Data brief: net spin moment per atom and density of states near the Fermi level of films that contain manganese

Each row is one of 15 films that contain manganese. The columns give net spin moment per atom and density of states near the Fermi level. Every value was calculated with LDA, using CP2K 2026.2. Before these calculations, each structure was relaxed with PBEsol.

```
crystal,crystal structure,film,net moment per atom (μB),DOS within 0.2 eV of the Fermi level (states/eV per atom)
Mn2CoNi(110),P4/mmm,6.1 Å,2.14,1.118
MnFe2Co(110),P4mm,3.9 Å,2.73,1.084
MnFeCoNi(110),Pmm2,4.0 Å,2.22,1.011
MnZn(110),CsCl type,8.3 Å,1.64,0.922
Mn2CdSi(110),P4/mmm,5.8 Å,1.42,0.864
Mn2CuSn(100),Ama2,6.4 Å,1.63,0.817
MnP(100),Pnma,5.1 Å,1.14,0.738
MnGe(001),P2_13,7.0 Å,1.19,0.731
MnCrAs2(010),Pmc2_1,18.2 Å,0.92,0.675
MnAl2Si(10-10),P6_3/mmc,6.9 Å,0.31,0.604
MgMn2InGe2(100),–,"8 Å, In at the surface",0.89,0.590
MnNi2Ge(110),Heusler,6.1 Å,1.09,0.553
Mn2ZnS3(001),Immm,21.4 Å,1.49,0.484
MnNiSb(110),half-Heusler,10.3 Å,1.34,0.354
MnCdSeS(11-20),R3m,5.7 Å,1.03,0.349
```

The trend is positive. A higher density of states near the Fermi level usually comes with a larger net spin moment per atom. Compare MnCrAs2(010) with MnNiSb(110). The density of states near the Fermi level of MnCrAs2(010) is higher, at 0.675 states/eV per atom against 0.354 states/eV per atom. The net spin moment per atom of MnCrAs2(010) is smaller, at 0.92 μB against 1.34 μB. This breaks the trend. The highest density of states near the Fermi level belongs to Mn2CoNi(110), at 1.118 states/eV per atom. The lowest belongs to MnCdSeS(11-20), at 0.349 states/eV per atom.